# Table of effective electron mass, formation energy, minimum direct gap and effective hole mass for crystals of space group C2/m that contain oxygen

This table gives the effective electron mass, formation energy, minimum direct gap and effective hole mass of 7 crystals of space group C2/m that contain oxygen. All values were calculated with r2SCAN using the unnamed code.

| crystal | electron mass (mₑ) | formation energy (eV/atom) | minimum direct gap (eV) | hole mass (mₑ) |
|---|---|---|---|---|
| NaCu7O4 | 1.4 | -0.611 | 1.091 | 0.8 |
| Bi4PIO4 | 0.2 | -0.892 | 0.750 | 0.7 |
| Bi4AsIO4 | 0.2 | -0.914 | 0.661 | 0.2 |
| Cs2CuAgO2 | 1.0 | -0.961 | 1.466 | 0.8 |
| MgAs2O6 | 0.4 | -1.598 | 3.548 | 2.9 |
| Cd2P2O7 | 0.4 | -2.124 | 4.298 | 1.5 |
| HfCd2SnO6 | 0.3 | -2.189 | 2.459 | 2.0 |

Looking at the minimum direct gaps and formation energies together, a larger minimum direct gap is mostly accompanied by a lower formation energy. The tendency does not hold for NaCu7O4 and Bi4AsIO4. The minimum direct gap of NaCu7O4 is larger (1.091 eV, against 0.661 eV for Bi4AsIO4). Its formation energy is higher (-0.611 eV/atom, against -0.914 eV/atom). I obtain the highest formation energy for NaCu7O4, with -0.611 eV/atom, and the lowest for HfCd2SnO6, with -2.189 eV/atom.